## A table of volume per atom and density for crystals that contain cobalt

The volume per atom and density of 9 crystals that contain cobalt were calculated with PET-OMat-S in UPET, and the results are collected in the following table. Unlike the other columns, the mean atomic mass needs no calculation of this kind, since it follows from the formula.

```json
[
  {"crystal": "TiAlCo2", "structure": "P4/mmm", "mean atomic mass (u)": 48, "volume per atom (Å³)": 12.463, "density (g/cm³)": 6.419},
  {"crystal": "AlCoCu2", "structure": "P-3m1", "mean atomic mass (u)": 53, "volume per atom (Å³)": 12.399, "density (g/cm³)": 7.132},
  {"crystal": "Fe4Co", "structure": "I4/mmm", "mean atomic mass (u)": 56, "volume per atom (Å³)": 11.525, "density (g/cm³)": 8.136},
  {"crystal": "Co3Cu", "structure": "P4/mmm", "mean atomic mass (u)": 60, "volume per atom (Å³)": 11.116, "density (g/cm³)": 8.976},
  {"crystal": "MnCdCoSi", "structure": "P4mm", "mean atomic mass (u)": 64, "volume per atom (Å³)": 13.497, "density (g/cm³)": 7.824},
  {"crystal": "TiAl2Co2W", "structure": "P-4m2", "mean atomic mass (u)": 67, "volume per atom (Å³)": 13.461, "density (g/cm³)": 8.297},
  {"crystal": "NbAlCoRu", "structure": "P4mm", "mean atomic mass (u)": 70, "volume per atom (Å³)": 14.126, "density (g/cm³)": 8.226},
  {"crystal": "Co7Ag2Sn3", "structure": "P3m1", "mean atomic mass (u)": 82, "volume per atom (Å³)": 14.648, "density (g/cm³)": 9.299},
  {"crystal": "NbCo4Ir2W", "structure": "Amm2", "mean atomic mass (u)": 112, "volume per atom (Å³)": 13.018, "density (g/cm³)": 14.301}
]
```

As a rule, though not without exceptions, a higher mean atomic mass goes together with a larger volume per atom in this table. One exception is Co3Cu compared with TiAlCo2. Its mean atomic mass of 60 u exceeds the 48 u of TiAlCo2, while its volume per atom of 11.116 Å³ is smaller than the 12.463 Å³ of TiAlCo2. Likewise, NbCo4Ir2W has a higher mean atomic mass than MnCdCoSi (112 u versus 64 u), but its volume per atom is smaller, with 13.018 Å³ for NbCo4Ir2W compared with 13.497 Å³ for MnCdCoSi. Of all the crystals in the table, Co7Ag2Sn3 has the largest volume per atom, 14.648 Å³, and Co3Cu the smallest, 11.116 Å³.